## How point defects in crystals that contain nitrogen compare: maximum atomic spin moment, distance to the site's neighbours and maximum gap near the Fermi level

VASP 6.6.1 was used to compute the maximum atomic spin moment, distance to the site's neighbours and maximum gap near the Fermi level of 10 point defects in crystals that contain nitrogen with PBE. The table collects the results.

| crystal | crystal structure | defect | max. spin moment of an atom (μB) | mean distance to neighbours (Å) | max. gap near the Fermi level (eV) |
|---|---|---|---|---|---|
| BN | – | 11.1% C, sheet | 0.287 | 1.5146 | 3.3 |
| Al5GaN6 | P3m1 | 5.56% C | 0.278 | 1.9714 | 3.0 |
| MgSiN2 | Pna2_1 | 12.5% O | 0.219 | 1.8280 | 2.0 |
| YScAl4N6 | Cm | 5.56% C | 0.307 | 1.9889 | 1.7 |
| AlN | P6_3/mmc | Er-doped, cell of 32 atoms | 2.849 | 2.1757 | 1.7 |
| Si2GeN4 | Cc | C-doped, cell of 28 atoms | 0.342 | 1.8619 | 1.6 |
| MgGeN2 | R-3m | Ag-doped, cell of 28 atoms | 0.239 | 2.3059 | 1.3 |
| V3Sb3N8 | R3 | Ge-doped, cell of 28 atoms | 0.180 | 2.3850 | 1.0 |
| ScAl3N4 | Pm-3m | Si-doped, cell of 32 atoms | 0.154 | 2.5077 | 0.9 |
| Al3GaInN5 | R3m | Hg-doped, cell of 40 atoms | 0.218 | 2.2327 | 0.7 |

BN with 11.1% C has the largest maximum gap near the Fermi level in the table, at 3.3 eV. Hg-doped Al3GaInN5 has the smallest, at 0.7 eV. Sort the crystals by distance to the site's neighbours, and the maximum gap near the Fermi level mostly falls as you go. The tendency does not hold for Ge-doped V3Sb3N8 and Hg-doped Al3GaInN5. With 2.3850 Å against 2.2327 Å, Ge-doped V3Sb3N8 has the larger distance to the site's neighbours, but with 1.0 eV against 0.7 eV, its maximum gap near the Fermi level is larger. Compare Al5GaN6 with 5.56% C and YScAl4N6 with 5.56% C. Their distance to the site's neighbours barely differs: 1.9714 Å against 1.9889 Å. Their maximum gap near the Fermi level does: 3.0 eV against 1.7 eV.